### Maximum gap near the Fermi level, substitution energy and change in volume per atom of silicon-doped crystals that contain phosphorus

The table lists 9 silicon-doped crystals that contain phosphorus. For each, it gives the maximum gap near the Fermi level, substitution energy and change in volume per atom. All values were calculated with PBEsol in VASP.

| crystal | crystal structure | defect | max. gap near the Fermi level (eV) | substitution energy (eV) | change in volume (%) |
|---|---|---|---|---|---|
| AlP | wurtzite | Si-doped, cell of 36 atoms | 1.5 | 2.633 | 0.693 |
| Al6AsP5 | Cm | Si-doped, cell of 36 atoms | 1.1 | 2.630 | 0.739 |
| AlGa2P3 | P6_3mc | Si-doped, cell of 36 atoms | 1.0 | 2.332 | 0.602 |
| AlGa3P4 | P-4m2 | Si-doped, cell of 32 atoms | 1.1 | 1.737 | 0.511 |
| Ga2AsP | P-4m2 | Si-doped, cell of 32 atoms | 1.0 | 1.424 | 0.549 |
| AlGaAsP | P3m1 | Si-doped, cell of 32 atoms | 0.7 | 1.206 | -0.288 |
| GaP | R-3m | Si-doped, +0.75% biaxial strain in the (0001) plane, cell of 28 atoms | 0.6 | 1.133 | 0.424 |
| Al3SbAsP | P3m1 | Si-doped, +2.4% biaxial strain in the (0001) plane, cell of 24 atoms | 0.5 | 0.960 | -0.462 |
| AlB2AsP2 | Imm2 | Si-doped, cell of 30 atoms | 0.2 | 0.903 | -0.970 |

Among these crystals, Si-doped AlP has the largest maximum gap near the Fermi level. Si-doped AlB2AsP2 has the smallest one. There is a trend here. Where the substitution energy is higher, the maximum gap near the Fermi level is mostly larger as well.

Si-doped AlGa2P3 and Si-doped AlGa3P4 break this trend. Si-doped AlGa2P3 has the higher substitution energy of the two, 2.332 eV against 1.737 eV. Yet its maximum gap near the Fermi level is smaller: 1.0 eV against 1.1 eV. 5 of the crystals contain arsenic. Their mean maximum gap near the Fermi level is 0.7 eV. For the others it is 1.1 eV. Defects are treated as neutral. Any atom added or removed is exchanged with its pure element.